Using Quantum ESPRESSO 7.5 at the PBEsol level, we have calculated the maximum shift of a host atom, defect formation energy and density of states near the Fermi level of 9 point defects in crystals that contain nitrogen, and the table below sets them side by side.

| crystal | crystal structure | defect | max. shift of a host atom (Å) | defect formation energy (eV) | DOS within 0.4 eV of the Fermi level (states/eV per atom) |
|---|---|---|---|---|---|
| HfVN2 | P-6m2 | N interstitial, +2.4% biaxial strain in the (0001) plane, cell of 37 atoms | 0.66 | 2.41 | 0.508 |
| TiMoN2 | P-3m1 | Mo vacancy, cell of 35 atoms | 0.25 | 2.73 | 0.428 |
| ZrHfTi2N4 | Pmmm | Hf vacancy, cell of 31 atoms | 0.12 | 4.13 | 0.386 |
| ZrTi2N3 | I4/mmm | H interstitial, cell of 31 atoms | 0.15 | 1.74 | 0.385 |
| ZrN | rock salt | B interstitial, cell of 33 atoms | 1.48 | 3.88 | 0.287 |
| Ti5C2N3 | R-3m | Ti vacancy (site 2 of 3), cell of 39 atoms | 0.07 | 4.48 | 0.267 |
| ZrTaNb2N4 | P-6m2 | Zr-on-Nb antisite, cell of 32 atoms | 0.04 | −1.08 | 0.267 |
| HfTi2CN2 | P-3m1 | Ti vacancy, cell of 23 atoms | 0.10 | 5.38 | 0.184 |
| InN | I4/mmm | N vacancy, −2.4% biaxial strain in the (001) plane, cell of 31 atoms | 0.05 | 1.81 | 0.133 |

The density of states near the Fermi level is highest for the N interstitial in HfVN2, where it reaches 0.508 states/eV per atom, and lowest for the N vacancy in InN, where it comes to 0.133 states/eV per atom. The table suggests that the maximum shift of a host atom generally follows the density of states near the Fermi level: crystals whose density of states near the Fermi level is higher mostly have a maximum shift of a host atom that is larger too. Looking closely, the Mo vacancy in TiMoN2 and the B interstitial in ZrN do not fit the pattern. The density of states near the Fermi level is 0.428 states/eV per atom for the Mo vacancy in TiMoN2 and 0.287 states/eV per atom for the B interstitial in ZrN, while the maximum shift of a host atom is 0.25 Å for the Mo vacancy in TiMoN2 and 1.48 Å for the B interstitial in ZrN, so the maximum shift of a host atom of the Mo vacancy in TiMoN2 is smaller. The energies listed are those of neutral defects, where atoms are exchanged with the pure elements.